# Shortest interatomic distance and density across crystals that contain cobalt

For each of 10 crystals that contain cobalt, the table shows the shortest interatomic distance and density. These are calculated values (PBE, the unnamed code).

| crystal | shortest distance (Å) | density (g/cm³) |
|---|---|---|
| CoPdO2 (R-3m) | 1.91 | 7.77 |
| CoO (rock salt) | 2.12 | 6.49 |
| CoSi (P2_13) | 2.32 | 6.64 |
| Co2Si (P4/nmm) | 2.25 | 7.06 |
| CoPtO2 (R-3m) | 1.91 | 11.29 |
| CoPt (P4/mmm) | 2.66 | 15.60 |
| CoSn (P6/mmm) | 2.61 | 8.61 |
| Co2Si (Pnma) | 2.29 | 7.60 |
| CoO (CsCl type) | 2.27 | 6.95 |
| CoSi2 (Fm-3m) | 2.32 | 4.96 |

The shortest interatomic distance does not follow the density in any clear way. Crystals that contain oxygen (4 of them) average 2.05 Å in shortest interatomic distance, against 2.41 Å for the remainder.